**Calculated maximum zone-centre phonon frequency without LO shift and mean nearest-neighbour distance of crystals that contain hydrogen**

The table lists the maximum zone-centre phonon frequency without LO shift and mean nearest-neighbour distance of 6 crystals that contain hydrogen, which I calculated with r2SCAN+rVV10 in the unnamed plane-wave code. Only the mean atomic mass is not a calculated quantity here, since it follows from the formula.

| crystal | structure | max. phonon at Γ, no LO shift (cm⁻¹) | mean nearest-neighbour distance (Å) | mean atomic mass (u) |
|---|---|---|---|---|
| LiH3CO3 | Pna2_1 | 3485.3 | 1.1977 | 9 |
| CaH2 | fluorite | 979.9 | 2.3373 | 14 |
| RbKAl2H8 | Cmmm | 1840.1 | 1.8872 | 16 |
| SiHCl2 | P2_1/c | 2274.7 | 1.7629 | 25 |
| H2C6S2I2O | P-1 | 3215.6 | 1.4264 | 31 |
| CoPbH3 | Cmcm | 2335.6 | 1.4809 | 54 |

At the top of the range in maximum zone-centre phonon frequency without LO shift is LiH3CO3 with 3485.3 cm⁻¹, at the bottom CaH2 with 979.9 cm⁻¹. Ranking the crystals by maximum zone-centre phonon frequency without LO shift gives the opposite sequence to ranking them by mean nearest-neighbour distance.